The Debye temperature and lattice parameter a of crystals with the half-Heusler structure

Below are calculated values for 8 crystals with the half-Heusler structure. The table gives the Debye temperature and lattice parameter a, computed with PET-MAD-S 1.6+D3(BJ) in UPET.

| crystal | elastic Debye temperature (K) | a (Å) |
|---|---|---|
| HfNF | 411.9 | 5.1243 |
| TaRuP | 362.9 | 5.8234 |
| TaRuAs | 322.3 | 5.9082 |
| HfPtSi | 303.4 | 6.0411 |
| LiHgP | 271.6 | 6.0599 |
| HfPtGe | 259.3 | 6.0959 |
| ZrPtGe | 287.5 | 6.1452 |
| TaRuBi | 252.3 | 6.2164 |

The Debye temperature ranges from 252.3 K for TaRuBi to 411.9 K for HfNF. As a tendency, the lattice parameter a is smaller in crystals whose Debye temperature is higher. ZrPtGe and LiHgP break the tendency. With 287.5 K, ZrPtGe has a higher Debye temperature than LiHgP, which has 271.6 K. Yet the lattice parameter a of ZrPtGe, 6.1452 Å, is larger than that of LiHgP, 6.0599 Å.